Aluminium vacancies and their density of states near the Fermi level, maximum shift of a host atom, defect formation energy and outward shift of the neighbours

The table below lists the density of states near the Fermi level, maximum shift of a host atom, defect formation energy and outward shift of the neighbours of 12 aluminium vacancies, calculated with PBEsol in the unnamed plane-wave code.

\begin{tabular}{lrrrrrr}
\hline
crystal & crystal structure & defect & DOS within 0.4 eV of the Fermi level (states/eV per atom) & max. shift of a host atom (Å) & defect formation energy (eV) & mean outward shift of neighbours (Å) \\
\hline
Al2Ni3Cu3 & P-4m2 & Al vacancy, cell of 31 atoms & 0.4 & 0.087 & 3.04 & -0.04 \\
TiAl6Mo & C2/m & Al vacancy (next to 8 Al, 1 Mo and 3 Ti), cell of 23 atoms & 0.4 & 0.183 & 2.32 & -0.04 \\
La2MgZn3Al4 & P-4m2 & Al vacancy (site 3 of 3), cell of 29 atoms & 0.4 & 0.585 & 0.94 & -0.20 \\
Ti4Al2WC3 & R3m & Al vacancy (next to 6 Al and 6 Ti), cell of 39 atoms & 0.4 & 0.030 & 3.16 & 0.00 \\
Al5Co4Pt & P4/mmm & Al vacancy (site 1 of 3), cell of 39 atoms & 0.5 & 0.089 & 3.61 & -0.05 \\
BaAl2 & cubic Laves & Al vacancy, cell of 23 atoms & 0.5 & 0.179 & 1.17 & 0.14 \\
NbAlCo2 & Heusler & Al vacancy, cell of 31 atoms & 0.6 & 0.049 & 3.61 & 0.00 \\
Al3CoRhRu & Amm2 & Al vacancy (next to 6 Al, 2 Co, 2 Rh and 4 Ru), cell of 23 atoms & 0.6 & 0.076 & 4.43 & -0.02 \\
Nb2Al3Ni & P6\_3/mmc & Al vacancy, cell of 35 atoms & 0.6 & 0.158 & 3.14 & -0.03 \\
Ti4Al5Ag & P4/mmm & Al vacancy (site 1 of 3), cell of 39 atoms & 0.7 & 0.059 & 2.77 & -0.01 \\
ThCr4Al8 & I4/mmm & Al vacancy (12-fold site), cell of 25 atoms & 0.8 & 0.112 & 2.87 & -0.03 \\
Zr6Al2Fe & P-62m & Al vacancy, cell of 26 atoms & 1.1 & 0.260 & 2.58 & -0.05 \\
\hline
\end{tabular}

There is a clear tendency in the table. Crystals whose defect formation energy is higher usually have a maximum shift of a host atom that is smaller. One pair that goes against it is the Al vacancy in Al5Co4Pt (defect formation energy 3.61 eV, maximum shift of a host atom 0.089 Å) and the Al vacancy in Ti4Al5Ag (defect formation energy 2.77 eV, maximum shift of a host atom 0.059 Å). The Al vacancy in Al5Co4Pt has the higher defect formation energy, yet its maximum shift of a host atom is larger. Start with the extremes: the maximum shift of a host atom is largest for the Al vacancy in La2MgZn3Al4, at 0.585 Å, and smallest for the Al vacancy in Ti4Al2WC3, at 0.030 Å.